We calculated the density, band gap and lattice parameter c of 9 crystals with the wurtzite structure. The method was WC, and the program was SIESTA.

\begin{tabular}{lrrr}
\hline
crystal & density (g/cm³) & band gap (eV) & c (Å) \\
\hline
GaN & 6.020 & 1.87 & 5.212 \\
AlAs & 3.633 & 1.74 & 6.621 \\
GeC & 5.788 & 2.29 & 5.337 \\
AlP & 2.317 & 1.85 & 6.375 \\
HgSe & 7.888 & 0.00 & 7.054 \\
AlN & 3.229 & 4.21 & 5.001 \\
GeSn & 5.444 & 0.00 & 7.122 \\
AlSb & 4.166 & 1.02 & 7.185 \\
AgCl & 4.548 & 1.38 & 6.712 \\
\hline
\end{tabular}

In the series AlN 4.21 eV, AlP 1.85 eV, AlAs 1.74 eV, AlSb 1.02 eV, one element moves down its group. The band gap falls at each step. Band gap and lattice parameter c tend to move in opposite directions. Where the band gap is larger, the lattice parameter c is usually smaller. An example against the trend is AlSb. Its band gap of 1.02 eV exceeds the 0.00 eV of HgSe. Its lattice parameter c of 7.185 Å is nonetheless larger than that of HgSe, which is 7.054 Å. 4 crystals in the table contain aluminium. Their mean band gap is 2.21 eV. The remaining crystals average 1.11 eV.